The elastic constant C13 and elastic constant C11 of 11 crystals of space group R3m in this table come from PET-OMAD-S calculations in UPET.

```
crystal,C13 (GPa),C11 (GPa)
Mg2Cd2HgTe5,27,56.52
GaIn4SbAs4,29,93.26
Al2In3Sb3As2,31,78.57
ZnHgTeS,34,84.73
MgHgSe2,34,70.16
MgGeAsP,41,54.46
Ga4In3As5N2,43,97.61
CuRh2N2Cl2,83,184.57
Zr2Ti2CN3,159,426.15
TaVWC2,195,456.72
Nb3VC2N2,229,455.34
```

The elastic constant C11 is highest for TaVWC2, at 456.72 GPa, and lowest for MgGeAsP, at 54.46 GPa. A higher elastic constant C11 is mostly found in crystals whose elastic constant C13 is higher. Compare MgGeAsP and GaIn4SbAs4: the elastic constant C13 is higher for MgGeAsP (41 GPa, against 29 GPa), but the elastic constant C11 is lower (54.46 GPa, against 93.26 GPa). Mean elastic constant C11: 446.07 GPa for the 3 crystals that contain carbon, 89.98 GPa for the rest.